This table holds band gaps for 13 crystals that contain silicon. The values come from PBE calculations in VASP. Structure relaxation was done separately, with r2SCAN. No calculation enters the mean atomic mass, which follows from the formula.

| crystal | mean atomic mass (u) | band gap (eV) |
|---|---|---|
| SiO2 (C222_1) | 20.0 | 5.7 |
| SnSiO4 (Pnc2) | 35.1 | 2.6 |
| SiC (wurtzite) | 20.0 | 2.3 |
| SiC (zinc blende) | 20.0 | 1.4 |
| Si7SnC8 (P3m1) | 25.7 | 0.8 |
| SiGe5 (I-4m2) | 65.2 | 0.4 |
| Si2Ge2Sn (Cm) | 64.0 | 0.2 |
| Ta3SiC2 (P6_3/mmc) | 99.2 | 0.0 |
| Si2GeC (P1) | 35.2 | 0.0 |
| Sc2Si2B (I4/mmm) | 31.4 | 0.0 |
| Ti3WSi8 (Amm2) | 46.0 | 0.0 |
| SiGeSn (Imm2) | 73.1 | 0.0 |
| WSiC2 (Cm) | 59.0 | 0.0 |

- The mean atomic mass tends to be lower where the band gap is larger.
- Compare SiGe5 and Sc2Si2B: the band gap is 0.4 eV against 0.0 eV, the mean atomic mass 65.2 u against 31.4 u, so SiGe5 combines a larger band gap with a mean atomic mass that is higher.
- Si2Ge2Sn and Si2GeC also deviate. The band gap of Si2Ge2Sn is larger (0.2 eV against 0.0 eV), but its mean atomic mass, 64.0 u, is higher than the 35.2 u of Si2GeC.